Here are 10 films that contain oxygen with their surface energy, electron affinity, minimum direct gap and ionisation energy. The values come from PBE calculations run in ABINIT 10.8.3.

```
crystal          crystal structure    film  surface energy (J/m²)  electron affinity (eV)  minimum direct gap (eV)  ionisation energy (eV)
YBiO3(11-20)                  P3m1   5.6 Å                   0.58                    1.85                      2.4                     4.2
BaCeO2F2(11-20)                R3m   4.1 Å                   0.38                    3.03                      2.2                     5.2
CsClO3(100)                 Pmn2_1  13.1 Å                   0.12                    1.06                      5.3                     6.3
TaNO(001)                   P2_1/c  10.3 Å                   1.56                    5.04                      1.9                     6.9
SiGeO4(100)                   Cmmm   9.2 Å                   1.10                    5.43                      2.3                     7.8
Al2O3(110)                    C2/m  11.4 Å                   1.87                    3.14                      3.3                     6.4
TiO2(10-11)                 P3_121   3.9 Å                   0.54                    4.80                      2.6                     7.4
In2O3(10-11)                  R-3c   6.9 Å                   0.80                    6.22                      1.6                     7.8
RbAlO2(010)                 Pna2_1  11.9 Å                   1.05                    1.71                      2.8                     4.5
ZrO2(010)                   P2_1/c   7.9 Å                   2.17                    1.68                      2.0                     3.7
```

The electron affinity ranges from 1.06 eV for CsClO3(100) up to 6.22 eV for In2O3(10-11). Crystals with a larger electron affinity mostly have a higher ionisation energy as well, though not in every case. One exception is YBiO3(11-20) compared with CsClO3(100): the electron affinity of YBiO3(11-20) is larger (1.85 eV against 1.06 eV), but its ionisation energy is lower, at 4.2 eV against 6.3 eV.